This table collects calculated volume per atom and density for 15 crystals of two elements, obtained with PET-MAD-S 1.6+D3(BJ) in UPET 0.3.1. The column for mean atomic mass follows from the formula of each crystal and does not depend on the calculations.

| crystal | volume per atom (Å³) | mean atomic mass (u) | density (g/cm³) |
|---|---|---|---|
| SiBr4 (P2_1/c) | 33.2 | 69.54 | 3.48 |
| TiO2 (Pbcn) | 10.1 | 26.62 | 4.36 |
| BP (zinc blende) | 11.6 | 20.89 | 3.00 |
| KCl (rock salt) | 30.3 | 37.27 | 2.04 |
| ZnS (P6_3mc) | 19.3 | 48.72 | 4.20 |
| SiO2 (P3_221) | 12.4 | 20.03 | 2.69 |
| ZrO2 (P2_1/c) | 11.7 | 41.07 | 5.83 |
| MgF2 (Imma) | 17.8 | 20.77 | 1.93 |
| AlSe (P6_3mc) | 24.9 | 52.98 | 3.54 |
| Mg2Ge (antifluorite) | 21.1 | 40.41 | 3.18 |
| GaAs (zinc blende) | 22.4 | 72.32 | 5.35 |
| RbBr (CsCl type) | 34.2 | 82.69 | 4.01 |
| AgBr (zinc blende) | 29.8 | 93.89 | 5.23 |
| MoSn2 (P6_222) | 19.0 | 111.12 | 9.70 |
| GaP (wurtzite) | 19.9 | 50.35 | 4.19 |

Crystals with a higher mean atomic mass mostly have a higher density as well. The tendency does not hold for RbBr and ZrO2. Although the mean atomic mass of RbBr is higher (82.69 u against 41.07 u), its density is lower (4.01 g/cm³ against 5.83 g/cm³). The atoms of RbBr take up more room than those of ZrO2, at 34.2 Å³ against 11.7 Å³. This is why RbBr is the less dense of the two, even though its atoms are heavier. Among these crystals, the density is highest for MoSn2 (9.70 g/cm³) and lowest for MgF2 (1.93 g/cm³).